# Crystals of space group Pmm2 that contain oxygen: band gaps

We ran LDA in GPAW 26.7.0 on 10 crystals of space group Pmm2 that contain oxygen. What came out is the band gaps you see in the table. The geometries here were relaxed with r2SCAN+rVV10 first. These calculations used them as they were. Don't count the mean atomic mass as a result. It comes from the formula alone. Band gaps from LDA are usually smaller than measured ones.

```json
[
  {"crystal": "MgGe3Sn2O6", "band gap (eV)": 0.9, "mean atomic mass (u)": 47.97},
  {"crystal": "TaSn2SbO6", "band gap (eV)": 0.8, "mean atomic mass (u)": 63.61},
  {"crystal": "MgGe4SnO6", "band gap (eV)": 0.4, "mean atomic mass (u)": 44.13},
  {"crystal": "NbPb2BiO6", "band gap (eV)": 1.2, "mean atomic mass (u)": 81.23},
  {"crystal": "ScNbPb2O6", "band gap (eV)": 2.3, "mean atomic mass (u)": 64.83},
  {"crystal": "Ba2TaBiO6", "band gap (eV)": 1.7, "mean atomic mass (u)": 76.06},
  {"crystal": "WMo3O8", "band gap (eV)": 0.5, "mean atomic mass (u)": 49.97},
  {"crystal": "Sr2TaBiO6", "band gap (eV)": 1.7, "mean atomic mass (u)": 66.12},
  {"crystal": "MgGeSn4O6", "band gap (eV)": 0.2, "mean atomic mass (u)": 55.65},
  {"crystal": "MgGe5O6", "band gap (eV)": 0.6, "mean atomic mass (u)": 40.29}
]
```

Which crystal has the largest band gap? That's ScNbPb2O6, at 2.3 eV. The smallest belongs to MgGeSn4O6, at 0.2 eV. Now compare the band gap with the mean atomic mass. A larger band gap mostly comes with a higher mean atomic mass. But look at ScNbPb2O6 and NbPb2BiO6. ScNbPb2O6 has the larger band gap, 2.3 eV against 1.2 eV. Yet its mean atomic mass is lower: 64.83 u against 81.23 u.